Surface energy and mean nearest-neighbour distance, calculated with PET-OMAD-S in UPET 0.3.1, for 19 films with (001) faces. Values are below.

| crystal | crystal structure | film | surface energy (J/m²) | mean nearest-neighbour distance (Å) |
|---|---|---|---|---|
| Pb3Se2S(001) | Immm | 19.6 Å | 0.422 | 2.9275 |
| HfMo2Si6(001) | C222 | 6.5 Å | 2.059 | 2.5365 |
| Mo(001) | bcc | 9.5 Å | 3.541 | 2.6205 |
| AlN(001) | rock salt | 6.1 Å | 1.501 | 2.0076 |
| InN(001) | rock salt | 11.8 Å | 0.838 | 2.3092 |
| VNi2(001) | Immm | 11.3 Å | 2.756 | 2.4613 |
| Hf2Au(001) | I4/mmm | 11.5 Å | 2.552 | 2.9020 |
| IrRu2(001) | C2/m | 6.2 Å | 3.299 | 2.5913 |
| Tc(001) | fcc | 3.9 Å | 3.150 | 2.4550 |
| PtSi(001) | Pnma | 6.0 Å | 1.619 | 2.4095 |
| ZrTa2C3(001) | I4/mmm | 20.3 Å | 1.818 | 2.1904 |
| MgC2(001) | I4/mmm | 5.6 Å | 1.062 | 1.5668 |
| ScN(001) | rock salt | 8.9 Å | 1.360 | 2.1724 |
| Cu2AgSn(001) | Cmcm | 8.8 Å | 0.926 | 2.6459 |
| TiSiGe(001) | C2/c | 6.5 Å | 1.832 | 2.5346 |
| TiNbN2(001) | I4_1/amd | 6.5 Å | 1.089 | 2.0837 |
| NbC(001) | rock salt | 11.1 Å | 1.450 | 2.1539 |
| HfSe2(001) | P2_1/c | 9.9 Å | 0.710 | 2.5558 |
| PtP2(001) | Pa-3 | 11.4 Å | 1.550 | 2.2427 |

Sorting by mean nearest-neighbour distance says little about surface energy here. Surface energy runs from 0.422 J/m² for Pb3Se2S(001) up to 3.541 J/m² for Mo(001).